Computed density of states near the Fermi level, maximum atomic spin moment and work function for films that contain cobalt

Using VASP 6.6.1 and PBEsol, we obtained the density of states near the Fermi level, maximum atomic spin moment and work function of 11 films that contain cobalt, listed in the table that follows.

```
crystal         crystal structure                     film  DOS within 0.2 eV of the Fermi level (states/eV per atom)  max. spin moment of an atom (μB)  work function (eV)
TiVMnCo(110)                 P4mm                    8.2 Å                                                       0.84                               0.0                 4.5
Ti2Co(110)                 I4/mmm                   10.4 Å                                                       1.16                               0.1                 4.0
InCo2Sb(100)                 P2_1                   14.8 Å                                                       0.91                               1.0                 4.2
CoNiB(010)                   Ima2                    7.4 Å                                                       0.98                               1.3                 4.4
AlCo2(11-20)                P-3m1                    7.9 Å                                                       1.12                               1.8                 4.9
CoCu3Ag(010)                 Imm2                    3.6 Å                                                       0.99                               1.8                 4.7
Co2Ni(110)                 I4/mmm                    6.9 Å                                                       1.26                               1.8                 4.8
CoPd(11-20)                  R-3m                    6.6 Å                                                       1.27                               2.0                 4.6
FeCo5(001)                   P2/m                   12.0 Å                                                       1.06                               2.4                 5.2
TiCoO3(0001)                  R-3                    9.2 Å                                                       0.69                               2.6                 4.9
Fe3Co5Pt2(110)                  –  10 Å, Pt at the surface                                                       0.92                               2.8                 5.5
```

On the whole, the work function rises with the maximum atomic spin moment. InCo2Sb(100) and TiVMnCo(110) run against this pattern. InCo2Sb(100) has the larger maximum atomic spin moment (1.0 μB vs. 0.0 μB), and still its work function, 4.2 eV, is smaller than the 4.5 eV found for TiVMnCo(110). At the top end of the work function values sits Fe3Co5Pt2(110) with 5.5 eV. At the bottom end is Ti2Co(110) with 4.0 eV.